**Calculated electron affinity, band gap and ionisation energy for sheets that contain sulfur**

We calculated electron affinity, band gap and ionisation energy for 10 sheets that contain sulfur with HSE06, running VASP. The values follow. Structures come from an earlier relaxation with PBE+D3(BJ).

```
crystal                form  electron affinity (eV)  band gap (eV)  ionisation energy (eV)
SnS2     parallel, S over S                   5.005            2.3                     7.3
PtS2           single layer                   4.355            2.7                     7.1
ZrHfS4             2 layers                   5.068            1.8                     6.9
HfS2               3 layers                   4.973            1.9                     6.9
PtSnS4             3 layers                   4.856            1.8                     6.6
Cu2WS4             2 layers                   4.038            2.4                     6.5
As2S3          single layer                   3.481            2.9                     6.4
WS3                3 layers                   4.623            1.6                     6.2
Ga2SeS             4 layers                   3.557            2.3                     5.8
MoS2               3 layers                   4.114            1.6                     5.7
```

Ionisation energy and electron affinity tend to rise together in this table. An exception is As2S3. Its ionisation energy, 6.4 eV, is higher than that of MoS2, 5.7 eV, but its electron affinity, 3.481 eV, is smaller than the 4.114 eV of MoS2.